Calculated mean nearest-neighbour distance and surface energy for films that contain tantalum

Below are the mean nearest-neighbour distance and surface energy of 20 films that contain tantalum. They were calculated with UPET 0.3.1, using PET-MAD-S 1.6.

```
crystal       crystal structure    film  mean nearest-neighbour distance (Å)  surface energy (J/m²)
MgTa2O6(001)           P4_2/mnm   9.2 Å                                1.883                   2.15
TiTaRe2(110)            Heusler   4.5 Å                                2.584                   3.22
TiTa(100)                  Cmmm   4.9 Å                                2.724                   2.29
TaAl2Pt(010)             Pmc2_1  11.3 Å                                2.633                   2.40
Ta2N(10-11)               P-31m  10.0 Å                                2.092                   3.15
Ta2Ga3(100)                P4/m  22.1 Å                                2.648                   1.97
TaNbN(11-20)               P3m1   7.7 Å                                2.093                   2.91
TaNb4N5(001)               I4/m   4.3 Å                                2.135                   1.20
TaCu(11-20)                R-3m   8.3 Å                                2.608                   1.97
TaWMo(100)                 Fmm2   4.7 Å                                2.630                   3.62
TaW(010)                   Cmm2   6.9 Å                                2.737                   2.99
TaFeP(001)                 Pnma   3.4 Å                                2.291                   2.83
TaVO5(010)               P2_1/m   3.7 Å                                1.751                   0.56
TiTaAl4(010)               Amm2   3.9 Å                                2.717                   1.95
Ta2AsP(010)                Imm2  10.2 Å                                2.521                   2.70
TaVN2(11-20)              P-6m2   4.3 Å                                2.006                   3.37
TaGe2(0001)              P6_222  11.2 Å                                2.633                   1.68
TaC(001)              rock salt   6.7 Å                                2.167                   1.58
Ta2O5(010)                 Pmmn   6.5 Å                                1.923                   0.81
TiTaSi4(110)               F222   6.2 Å                                2.474                   2.66
```

No clear relation between surface energy and mean nearest-neighbour distance was seen in this table. Of all entries, the mean nearest-neighbour distance of TaW(010) was largest (2.737 Å), and that of TaVO5(010) was smallest (1.751 Å).